### Band gaps of crystals of space group P2

We calculate the band gaps of 9 crystals of space group P2 with TPSS, running VASP, and collect the results in this table. The calculations start from structures already relaxed with PBEsol. The mean atomic mass does not come from the calculations. It follows directly from the formula.

| crystal | mean atomic mass (u) | band gap (eV) |
|---|---|---|
| La2TaNbO8 | 57 | 3.588 |
| LaLuTaNbO8 | 60 | 3.609 |
| Li6NbAsO8 | 21 | 3.357 |
| ZnCdW2O8 | 56 | 2.917 |
| Sr2Al5Ga3 | 52 | 0.000 |
| Sc2TaNbO8 | 41 | 3.802 |
| HfTiVWO8 | 49 | 0.000 |
| Y2TaNbO8 | 48 | 3.654 |
| TaNbAl2O8 | 38 | 3.401 |

The band gap falls steadily as one element moves down its group: Sc2TaNbO8 3.802 eV, Y2TaNbO8 3.654 eV, La2TaNbO8 3.588 eV. Knowing the mean atomic mass of a crystal here tells little about its band gap. The 6 crystals that contain niobium have a mean band gap of 3.569 eV. The others average 0.972 eV.